# Calculated distance to the site's neighbours and density of states near the Fermi level for point defects in crystals that contain strontium

Using VASP with PBE, we calculated the distance to the site's neighbours and density of states near the Fermi level of 13 point defects in crystals that contain strontium. The table summarises these values.

```
crystal    crystal structure                      defect  mean distance to neighbours (Å)  DOS within 0.4 eV of the Fermi level (states/eV per atom)
BaSrTa2O6             P4/mmm                     8.33% N                            2.000                                                       0.22
SrIr2            cubic Laves  Cu-doped, cell of 24 atoms                            2.775                                                       0.87
SrCu2O3                 Pmmn                     16.7% N                            1.831                                                       0.38
SrRuO3                  Imma                    8.33% Cl                            2.340                                                       0.56
SrCa3Mg8                P3m1  Na-doped, cell of 36 atoms                            3.737                                                       0.68
Sr2CuI2O2                  –               25% La, sheet                            2.442                                                       0.09
SrIn2               P6_3/mmc   Y-doped, cell of 24 atoms                            3.596                                                       0.26
SrPt2            cubic Laves  Ba-doped, cell of 24 atoms                            3.338                                                       0.56
SrCuO2                  Cmcm                     12.5% P                            2.209                                                       0.26
Sr2TiRuO6             P4/mmm  Ba-doped, cell of 40 atoms                            2.835                                                       0.39
SrAl2Si2               P-3m1  Ba-doped, cell of 30 atoms                            3.251                                                       0.15
Sr2Co2O5              P4/mmm                    12.5% Mn                            1.884                                                       0.53
Sr2CoH6                Fm-3m  Sb-doped, cell of 36 atoms                            2.830                                                       0.12
```

The density of states near the Fermi level ranges from 0.09 states/eV per atom for Sr2CuI2O2 with 25% La up to 0.87 states/eV per atom for Cu-doped SrIr2. If we compare the distance to the site's neighbours with the density of states near the Fermi level, no consistent pattern appears for these crystals. Although Cu-doped SrIr2 and Sb-doped Sr2CoH6 share nearly the same distance to the site's neighbours, 2.775 Å and 2.830 Å, they differ clearly in density of states near the Fermi level, which is 0.87 states/eV per atom for Cu-doped SrIr2 and 0.12 states/eV per atom for Sb-doped Sr2CoH6.